**Computed mean nearest-neighbour distance and surface energy of films with (11-20) faces**

Using SevenNet and SevenNet-l3i5+D3(BJ), the mean nearest-neighbour distance and surface energy were calculated for 12 films with (11-20) faces. The results are tabulated below.

```
crystal           crystal structure    film  mean nearest-neighbour distance (Å)  surface energy (J/m²)
MgGeN2(11-20)                  P3m1   9.6 Å                                1.869                   1.41
RbSbF6(11-20)                   R-3  11.6 Å                                2.042                   0.19
Sr2NF(11-20)                   R-3m   5.7 Å                                2.474                   1.22
ZnCdTe2(11-20)                  R3m   8.9 Å                                2.663                   0.35
Al2O3(11-20)                    R-3   7.2 Å                                1.810                   2.03
MgZnSe2(11-20)                  R3m  10.2 Å                                2.456                   0.63
GaP(11-20)                 wurtzite   7.6 Å                                2.331                   0.91
GaAlAs2(11-20)                 P3m1   6.0 Å                                2.442                   0.84
ScAlO3(11-20)                   R3m   9.6 Å                                1.879                   1.66
ScZnInO4(11-20)                 R3m   6.9 Å                                1.991                   1.24
Zn4Se3S(11-20)                  R3m   5.9 Å                                2.366                   0.64
BeCdHgTe3(11-20)               P3m1   6.7 Å                                2.600                   0.29
```

There is a general tendency for the mean nearest-neighbour distance to decrease as the surface energy increases, with some departures from it. A case that does not fit is the comparison of Sr2NF(11-20) (surface energy 1.22 J/m², mean nearest-neighbour distance 2.474 Å) with RbSbF6(11-20) (surface energy 0.19 J/m², mean nearest-neighbour distance 2.042 Å), where the higher surface energy is accompanied by a larger mean nearest-neighbour distance. For the 3 entries that contain oxygen, the surface energy averages 1.64 J/m². The corresponding mean for the other entries is 0.72 J/m².